### The calculated mean nearest-neighbour distance, lattice parameter c and density of a set of crystals of space group Pmn2_1 that contain germanium

Here are 6 crystals of space group Pmn2_1 that contain germanium, each with its mean nearest-neighbour distance, lattice parameter c and density as calculated using HSE06 in the unnamed plane-wave code.

| crystal | mean nearest-neighbour distance (Å) | c (Å) | density (g/cm³) |
|---|---|---|---|
| CoPtSiGe | 2.33 | 5.9785 | 10.66 |
| IrGeP | 2.35 | 6.0846 | 10.44 |
| NiPtSiGe | 2.36 | 5.8569 | 10.40 |
| PdPtSiGe | 2.44 | 6.0568 | 10.79 |
| FeAg2GeSe4 | 2.45 | 6.8486 | 5.42 |
| TiPtSiGe | 2.52 | 6.2819 | 8.98 |

As a loose trend, the lattice parameter c is larger in those crystals whose mean nearest-neighbour distance is larger. The trend is not without exceptions. The mean nearest-neighbour distance of NiPtSiGe is larger than that of CoPtSiGe, 2.36 Å compared with 2.33 Å, but the lattice parameter c of NiPtSiGe is smaller: 5.8569 Å against 5.9785 Å. The lattice parameter c spans the range from 5.8569 Å for NiPtSiGe to 6.8486 Å for FeAg2GeSe4.